# Ionisation energy and minimum direct gap of films with (11-20) faces

Below are ionisation energy and minimum direct gap of 12 films with (11-20) faces. All values were calculated in SIESTA 5.4.2 with PBE. Structures were relaxed beforehand with PBEsol.

```
crystal            crystal structure             film  ionisation energy (eV)  minimum direct gap (eV)
K4ZnP2(11-20)                   R-3m           11.2 Å                    2.09                    0.742
InAlN2(11-20)                   P3m1            5.0 Å                    4.99                    0.783
ScTlSe2(11-20)                  R-3m            5.8 Å                    4.15                    0.810
TiSiC2(11-20)                    R3m            6.3 Å                    3.94                    0.870
ZnSiN2(11-20)                    R3m            4.6 Å                    5.50                    1.433
Ge(11-20)                   P6_3/mmc  8.0 Å, H-capped                    4.59                    1.825
AlInO3(11-20)                    R3c           10.3 Å                    6.58                    1.883
GaInAs2(11-20)                   R3m            4.2 Å                    5.11                    1.907
Ga4InAs2P3(11-20)                R3m            4.0 Å                    5.32                    1.994
Hg2AsI(11-20)                    R3m            4.5 Å                    5.41                    2.602
AlN(11-20)                  wurtzite            6.2 Å                    5.82                    2.899
ScZnAlO4(11-20)                  R3m            6.4 Å                    6.05                    3.340
```

The minimum direct gap ranges from 0.742 eV for K4ZnP2(11-20) to 3.340 eV for ScZnAlO4(11-20). A larger minimum direct gap tends to go with a higher ionisation energy, with some exceptions. Compared with ZnSiN2(11-20), GaInAs2(11-20) has the larger minimum direct gap (1.907 eV against 1.433 eV), yet its ionisation energy of 5.11 eV is lower than the 5.50 eV of ZnSiN2(11-20).